This table collects our LDA results for the effective hole mass, band gap and formation energy of 9 crystals of space group P1. We run all calculations in CP2K 2026.2.

```
crystal         hole mass (mₑ)  band gap (eV)  formation energy (eV/atom)
ScAlGa2In2N6             2.107           1.93                       -0.94
ScTiInSiO7               1.628           3.43                       -3.05
Al3GaTeSeS2              0.807           1.52                       -0.64
Al3Ga5Te2Se2S4           0.711           1.30                       -0.58
GaAg2BSe3S               0.683           1.04                       -0.30
MgZn2CdO4                0.538           0.78                       -1.73
GeSeS                    0.445           1.48                       -0.31
Si5C7                    0.359           0.88                        0.73
AlGa3In2AsP5             0.186           1.25                       -0.36
```

Of all entries, Si5C7 shows the highest formation energy (0.73 eV/atom) and ScTiInSiO7 the lowest formation energy (-3.05 eV/atom). Sorting the rows by effective hole mass shows that the formation energy mostly drops along the way, so a larger effective hole mass tends to mean a lower formation energy.

The tendency does not hold for Al3GaTeSeS2 and MgZn2CdO4. Although Al3GaTeSeS2 has the larger effective hole mass of the two, 0.807 mₑ against 0.538 mₑ, its formation energy of -0.64 eV/atom is higher than the -1.73 eV/atom of MgZn2CdO4. The tendency fails for GaAg2BSe3S and AlGa3In2AsP5 too. Here GaAg2BSe3S reaches the larger effective hole mass (0.683 mₑ against 0.186 mₑ), and yet the formation energy of GaAg2BSe3S is higher than that of AlGa3In2AsP5, at -0.30 eV/atom compared with -0.36 eV/atom.

Band gaps calculated with LDA usually come out smaller than measured band gaps.